For 14 iron vacancies in crystals that contain iron, the outward shift of the neighbours, maximum atomic spin moment and defect formation energy were calculated with PBE using VASP 6.6.1, and the results are given below.

| crystal | crystal structure | defect | mean outward shift of neighbours (Å) | max. spin moment of an atom (μB) | defect formation energy (eV) |
|---|---|---|---|---|---|
| FeCoNi | P3m1 | Fe vacancy, +1.5% biaxial strain in the (0001) plane, cell of 26 atoms | −0.03 | 2.65 | 1.5 |
| LuVFeO4 | R3m | Fe vacancy, cell of 27 atoms | 0.23 | 3.65 | −0.6 |
| ZrFe2 | cubic Laves | Fe vacancy, cell of 23 atoms | −0.01 | 1.87 | 2.7 |
| ScFeO3 | R3c | Fe vacancy, cell of 39 atoms | 0.20 | 3.68 | 2.9 |
| BaHfFe2Si2 | P4mm | Fe vacancy, cell of 23 atoms | −0.06 | 0.23 | 1.4 |
| Al3FeCo4 | Im-3m | Fe vacancy, cell of 31 atoms | 0.01 | 2.65 | 2.4 |
| Lu2Al3Fe | R-3m | Fe vacancy, cell of 23 atoms | 0.05 | 1.82 | 1.3 |
| FeSi | P2_13 | Fe vacancy, cell of 31 atoms | −0.04 | 0.62 | 0.2 |
| CaFe2As2 | I4/mmm | Fe vacancy, cell of 24 atoms | −0.15 | 0.07 | 0.2 |
| Fe2As | P4/nmm | Fe vacancy (9-fold site), cell of 23 atoms | −0.03 | 2.65 | −0.3 |
| Fe | I4/mmm | Fe vacancy, cell of 31 atoms | −0.02 | 2.06 | 2.1 |
| TiFeO3 | R3c | Fe vacancy, cell of 39 atoms | 0.13 | 3.64 | −0.3 |
| Fe6NiPt | P4/mmm | Fe vacancy (next to 8 Fe), cell of 31 atoms | −0.09 | 2.88 | 1.6 |
| Fe2Ni3Pt3 | P-4m2 | Fe vacancy (next to 4 Ni and 8 Pt), cell of 31 atoms | −0.01 | 3.16 | 1.1 |

The outward shift of the neighbours ranges from −0.15 Å for the Fe vacancy in CaFe2As2 to 0.23 Å for the Fe vacancy in LuVFeO4. As a tendency, the outward shift of the neighbours grows with the maximum atomic spin moment across these crystals. Compare the Fe vacancy in Fe6NiPt and the Fe vacancy in Lu2Al3Fe: the maximum atomic spin moment is 2.88 μB for the Fe vacancy in Fe6NiPt and 1.82 μB for the Fe vacancy in Lu2Al3Fe, yet the outward shift of the neighbours of the Fe vacancy in Fe6NiPt, −0.09 Å, is smaller than that of the Fe vacancy in Lu2Al3Fe, 0.05 Å. Likewise, the Fe vacancy in FeCoNi has a larger maximum atomic spin moment than the Fe vacancy in ZrFe2, with 2.65 μB against 1.87 μB, and yet the outward shift of the neighbours of the Fe vacancy in FeCoNi, at −0.03 Å, is smaller than the value of −0.01 Å for the Fe vacancy in ZrFe2. The 3 crystals that contain oxygen have a mean outward shift of the neighbours of 0.19 Å, the others a mean of −0.03 Å. The energies listed are for neutral defects, where atoms are exchanged with the pure elements.